For 7 films that contain niobium, we calculated density of states near the Fermi level and work function with PBE as implemented in GPAW 26.7.0, and the results are collected below. For the structures, we relied on a prior relaxation with PBEsol.

```
crystal         crystal structure                    film  DOS within 0.2 eV of the Fermi level (states/eV per atom)  work function (eV)
NbZn2Fe(110)               P4/mmm                   7.7 Å                                                        0.6                 4.2
Nb3Zn2(001)                     –  8 Å, Zn at the surface                                                        1.0                 4.4
Nb2AsP(100)                  Imm2                   8.4 Å                                                        0.7                 4.6
NbN(11-20)                WC type                   8.8 Å                                                        0.5                 4.1
NbP(11-20)                WC type                  11.5 Å                                                        0.5                 4.0
NbWSi4(001)              I4_1/amd                  12.0 Å                                                        0.4                 4.3
Hf3Ti2Nb4(100)                  –  7 Å, Nb at the surface                                                        1.5                 4.5
```

At one end of the density of states near the Fermi level range we find Hf3Ti2Nb4(100) with 1.5 states/eV per atom, and at the other end NbWSi4(001) with 0.4 states/eV per atom. If you compare crystals two at a time, the one with the larger work function mostly also has the higher density of states near the Fermi level. The tendency does not hold for NbWSi4(001) compared with NbN(11-20). Although the work function of NbWSi4(001) is larger, at 4.3 eV against 4.1 eV, its density of states near the Fermi level of 0.4 states/eV per atom is lower than the 0.5 states/eV per atom of NbN(11-20).